Here are 11 crystals that contain cadmium with their band gaps, calculated with PBE using Quantum ESPRESSO. These calculations start from structures that had already been relaxed with PBEsol. Keep in mind that the mean atomic mass comes from the formula, not from the calculations.

| crystal | mean atomic mass (u) | band gap (eV) |
|---|---|---|
| CaCdPb (P-62m) | 120 | 0.0 |
| Cd4HgTe3Se2 (Imm2) | 119 | 0.2 |
| Cd5Te4S (R3m) | 110 | 0.3 |
| BaCd2SbP (P3m1) | 103 | 0.0 |
| ZnCdSe2 (P3m1) | 84 | 0.7 |
| Cd4HgS5 (P3m1) | 81 | 0.6 |
| CdS (rock salt) | 72 | 0.2 |
| MnCdSeS (R3m) | 70 | 0.0 |
| Mg3CdSeS3 (Pmm2) | 45 | 2.1 |
| V2CdO6 (C2/m) | 34 | 2.2 |
| Mg4ZnCdO6 (P-3m1) | 31 | 2.3 |

Where the mean atomic mass is higher, the band gap tends to be smaller. Compare Cd5Te4S with MnCdSeS. The mean atomic mass of Cd5Te4S is higher (110 u against 70 u), and still its band gap of 0.3 eV is larger than that of MnCdSeS, which is 0.0 eV.